**Table of formation energy and band gap, crystals that contain selenium**

For 7 crystals that contain selenium, the formation energy and band gap were calculated in VASP 6.6.1 with optB86b-vdW. The results are tabulated here. The column of mean atomic mass comes from the chemical formula alone.

```
crystal      structure  formation energy (eV/atom)  mean atomic mass (u)  band gap (eV)
BaSe3           P4/mbm                       −1.09                    94           0.88
MgPb5Te3Se3       P3m1                       −0.37                   140           0.68
GaInSe2          P-6m2                       −0.51                    86           0.42
Ga2TeSe            R3m                       −0.42                    87           0.38
Re2TeSe3         P-3m1                        0.00                   123           0.00
GaInTeSe         P-3m1                       −0.35                    98           0.00
Pd3TeSe5          P3m1                       −0.30                    94           0.00
```

In most cases, the formation energy is lower where the band gap is larger. Compare MgPb5Te3Se3 and GaInSe2: band gap 0.68 eV against 0.42 eV, formation energy −0.37 eV/atom against −0.51 eV/atom. Despite the larger band gap, MgPb5Te3Se3 has the higher formation energy.